I calculated the mean nearest-neighbour distance and formation energy of 7 crystals that contain vanadium with SevenNet-0, using SevenNet 0.13.0, and collected the results in the table below.

| crystal | structure | mean nearest-neighbour distance (Å) | formation energy (eV/atom) |
|---|---|---|---|
| VMnAlB2 | Amm2 | 2.02 | -0.6076 |
| VC | rock salt | 2.08 | -0.4791 |
| VMo2N | P6_3/mmc | 2.29 | -0.1860 |
| V6AlSn | Pm-3 | 2.42 | -0.0980 |
| VIn2CS | P-6m2 | 2.42 | 0.2665 |
| V4Co3Sn4 | P3m1 | 2.55 | -0.0238 |
| K2VCS | P-6m2 | 2.60 | 0.3058 |

I find the highest formation energy for K2VCS (0.3058 eV/atom) and the lowest formation energy for VMnAlB2 (-0.6076 eV/atom). I see a tendency for crystals with a larger mean nearest-neighbour distance to have a higher formation energy too, with some exceptions. Compare V4Co3Sn4 with VIn2CS. With 2.55 Å against 2.42 Å, V4Co3Sn4 has a larger mean nearest-neighbour distance, yet its formation energy of -0.0238 eV/atom is lower than the 0.2665 eV/atom of VIn2CS.